Calculated net spin moments per atom of crystals that contain bismuth

We report the net spin moments per atom of 8 crystals that contain bismuth, calculated at the LDA level with CP2K. The calculations employ structures relaxed in advance with rev-vdW-DF2. The mean atomic mass is not a calculated quantity but follows directly from the chemical formula.

| crystal | structure | net moment per atom (μB) | mean atomic mass (u) |
|---|---|---|---|
| BiFeO3 | P4mm | 0.000 | 63 |
| MnBiS3 | C2/m | 0.000 | 72 |
| MnBiSe3 | C2/m | 0.000 | 100 |
| AlCoBi2O6 | Pmm2 | 0.400 | 60 |
| AlFeBi2O6 | Pmm2 | 0.500 | 60 |
| CrBiS2Br2 | Pmm2 | 0.500 | 81 |
| MnBi2S4 | R-3m | 0.714 | 86 |
| MnBiO3 | R3m | 0.800 | 62 |

Within this set, the mean atomic mass shows no evident dependence on the net spin moment per atom.